### Values of mean nearest-neighbour distance, Fermi velocity, lattice parameter c and density in a set of crystals of space group P-3m1

Below are revTPSS values of mean nearest-neighbour distance, Fermi velocity, lattice parameter c and density for 10 crystals of space group P-3m1, all calculated with VASP 6.6.1.

| crystal | mean nearest-neighbour distance (Å) | mean Fermi velocity (×10⁵ m/s) | c (Å) | density (g/cm³) |
|---|---|---|---|---|
| VMoN2 | 2.096 | 4.9 | 5.50 | 7.8 |
| TiMoN2 | 2.143 | 3.6 | 5.58 | 7.3 |
| HfTaC2 | 2.293 | 6.0 | 5.61 | 13.0 |
| NbMoN2 | 2.197 | 5.9 | 5.80 | 8.6 |
| LiTiS2 | 2.485 | 3.8 | 6.19 | 3.2 |
| TaNbC2 | 2.266 | 4.2 | 5.55 | 10.6 |
| TaMoC2 | 2.226 | 4.0 | 5.71 | 11.4 |
| LiTiTe2 | 2.825 | 2.6 | 6.90 | 5.6 |
| LiTiSe2 | 2.610 | 3.4 | 6.48 | 4.9 |
| AlMoN2 | 2.060 | 6.3 | 5.31 | 6.8 |

LiTiTe2 sits at the bottom of the Fermi velocity range with 2.6 ×10⁵ m/s, and AlMoN2 at the top with 6.3 ×10⁵ m/s. A higher Fermi velocity mostly goes with a smaller lattice parameter c, though not in every case. Exceptions exist. One is NbMoN2, whose Fermi velocity of 5.9 ×10⁵ m/s is higher than the 3.6 ×10⁵ m/s of TiMoN2, while its lattice parameter c of 5.80 Å is larger than the 5.58 Å of TiMoN2. A further departure occurs for HfTaC2 and VMoN2: although HfTaC2 has a higher Fermi velocity (6.0 ×10⁵ m/s versus 4.9 ×10⁵ m/s), its lattice parameter c (5.61 Å) is larger than that of VMoN2 (5.50 Å). For the 4 crystals that contain titanium, the mean Fermi velocity comes to 3.4 ×10⁵ m/s. The other crystals average 5.2 ×10⁵ m/s. Replacing one element by the next member down its group lowers the Fermi velocity each time (LiTiS2 3.8 ×10⁵ m/s, LiTiSe2 3.4 ×10⁵ m/s, LiTiTe2 2.6 ×10⁵ m/s).